**Crystals that contain scandium: calculated density, mean nearest-neighbour distance and band gap**

We compute the density, mean nearest-neighbour distance and band gap of 9 crystals that contain scandium with WC, using SIESTA, and collect the results in the table below.

```
crystal    structure  density (g/cm³)  mean nearest-neighbour distance (Å)  band gap (eV)
ScGaN2        P4/mmm             5.59                                2.191           0.00
ScPd       CsCl type             7.22                                2.828           0.00
Sc2In       P6_3/mmc             5.05                                2.962           0.00
ScNi6AsP3      P-6m2             6.97                                2.308           0.00
YScN2         P4/mmm             5.20                                2.343           0.00
YScAlInN4       P2/m             5.89                                2.206           1.41
ScIn3O6           R3             6.36                                2.113           1.95
ScAlN2         P-4m2             3.35                                1.973           2.08
ScInO3           R-3             5.62                                2.077           3.04
```

The band gap and the mean nearest-neighbour distance run in opposite directions: where the band gap is larger, the mean nearest-neighbour distance is usually smaller. One exception is YScAlInN4: its band gap is larger than that of ScGaN2 (1.41 eV against 0.00 eV), yet its mean nearest-neighbour distance is larger (2.206 Å against 2.191 Å). With 2.962 Å, Sc2In reaches the largest mean nearest-neighbour distance of the set. ScAlN2 marks the other end with 1.973 Å. WC usually underestimates band gaps relative to measurement.